Here I report calculated Young's modulus, volume per atom and elastic constant C11 for 11 crystals that contain tellurium. All values come from MACE-MPA-0+D3(BJ) calculations carried out in MACE 0.3.16.

| crystal | Young's modulus (GPa) | volume per atom (Å³) | C11 (GPa) |
|---|---|---|---|
| Cs2TeI6 (Fm-3m) | 15.65 | 45.3 | 18.0 |
| CdTe (zinc blende) | 28.93 | 35.1 | 44.9 |
| Mg2Hg4Te3Se3 (P3m1) | 32.56 | 31.5 | 59.9 |
| NaLiTe (P4/nmm) | 37.68 | 23.4 | 60.2 |
| NbAu3Te3Se (R3m) | 38.32 | 27.4 | 53.0 |
| Al2TeSe (P-6m2) | 38.77 | 27.3 | 67.2 |
| Zn3Cd2HgTe6 (P3m1) | 40.07 | 31.8 | 66.3 |
| Sb2Te2Se (R3m) | 46.94 | 29.5 | 69.0 |
| Bi2Te3 (R-3m) | 47.61 | 33.9 | 69.0 |
| Ga8Te3Se3S2 (P3m1) | 47.64 | 25.9 | 72.4 |
| GaTe (P6_3mc) | 48.62 | 29.1 | 75.0 |

In general, the elastic constant C11 is higher where the Young's modulus is higher, although the trend is not strict. An exception is found for NbAu3Te3Se and Mg2Hg4Te3Se3: the Young's modulus of NbAu3Te3Se is higher (38.32 GPa against 32.56 GPa), yet its elastic constant C11 is lower (53.0 GPa against 59.9 GPa). At the upper end of the Young's modulus values lies GaTe with 48.62 GPa. At the lower end lies Cs2TeI6 with 15.65 GPa.